Calculations with vdW-DF2 in SIESTA gave the band gaps of 13 crystals of three elements. These values are collected in the table. The geometries were not relaxed in these runs. They had been relaxed with PBE before. The column of mean atomic mass is not output of the calculations. It is taken from the formula.

```
crystal   structure  band gap (eV)  mean atomic mass (u)
Pt6PbSb      P4/mmm            0.0                   187
AlInSe3         R3c            0.0                    76
HfVN2         P-6m2            0.0                    64
Ge4SeS3          Pm            0.6                    58
MnFe3Co2      P-3m1            0.0                    57
La2CrO4      I4/mmm            0.0                    56
W2MoO9         Cmmm            0.2                    51
SrClF        P4/nmm            6.1                    47
BaSeO4         Pnma            3.7                    47
Ga2PN          P3m1            0.0                    46
CrInO3          R3c            1.2                    43
AlTlH4        I-4m2            2.7                    39
MgSiN2       Pna2_1            4.3                    20
```

- In most pairs of crystals, the one with the higher mean atomic mass has the smaller band gap.
- Check Ge4SeS3 and Ga2PN for yourself. Ge4SeS3 has the higher mean atomic mass (58 u, against 46 u for Ga2PN), yet its band gap (0.6 eV) is larger than that of Ga2PN (0.0 eV).
- Another counterexample is SrClF compared with AlTlH4. SrClF has the higher mean atomic mass (47 u vs. 39 u). Its band gap is larger (6.1 eV vs. 2.7 eV).